**Crystals with the fcc structure: elastic constant C11 and lattice parameter a**

We now look at 14 crystals with the fcc structure. Their elastic constant C11 and lattice parameter a, as given below, come from MACE-MPA-0 calculations carried out in MACE.

| crystal | C11 (GPa) | a (Å) |
|---|---|---|
| Rh | 441 | 3.8394 |
| Al | 115 | 4.0388 |
| Ga | 48 | 4.2203 |
| Ti | 122 | 4.1126 |
| Ru | 524 | 3.8291 |
| Pd | 171 | 3.9596 |
| Fe | 114 | 3.4533 |
| Pm | 50 | 5.1709 |
| Zr | 91 | 4.5350 |
| Sb | 57 | 4.7698 |
| Au | 151 | 4.1666 |
| Sn | 54 | 4.7900 |
| Y | 57 | 5.0612 |
| Hf | 133 | 4.4638 |

Among these crystals, Ru has the highest elastic constant C11, at 524 GPa, and Ga the lowest elastic constant C11, at 48 GPa. There is a general tendency for the elastic constant C11 to be lower in crystals whose lattice parameter a is larger. Not every pair follows this. Although Au has a larger lattice parameter a than Fe (4.1666 Å against 3.4533 Å), its elastic constant C11 is higher (151 GPa against 114 GPa).